### Computed density and Fermi velocity for crystals of space group Immm

In this section I turn to 8 crystals of space group Immm. Their density and Fermi velocity, as listed below, come from calculations with PBE that I carried out in VASP.

| crystal | density (g/cm³) | mean Fermi velocity (×10⁵ m/s) |
|---|---|---|
| MnFeCo2 | 8.21 | 2.9 |
| AlRu3 | 9.96 | 3.1 |
| TiAl2 | 3.44 | 3.2 |
| RhRu2 | 12.17 | 4.7 |
| Ta2AlGe | 11.34 | 5.2 |
| IrRu2 | 15.56 | 5.6 |
| NbPt2 | 16.63 | 5.9 |
| Cu2Pt | 13.37 | 6.3 |

On the whole, crystals with a higher Fermi velocity also have a higher density, although the rule is not without exceptions. I note an exception in TiAl2 and MnFeCo2. Although TiAl2 has a higher Fermi velocity (3.2 ×10⁵ m/s) than MnFeCo2 (2.9 ×10⁵ m/s), its density of 3.44 g/cm³ is lower than the 8.21 g/cm³ found for MnFeCo2.

The mean density is 8.25 g/cm³ for the 3 crystals that contain aluminium and 13.19 g/cm³ for all the others. The density ranges from 3.44 g/cm³ for TiAl2 to 16.63 g/cm³ for NbPt2.

With PBE, one should expect volumes slightly above the measured values and densities slightly below them.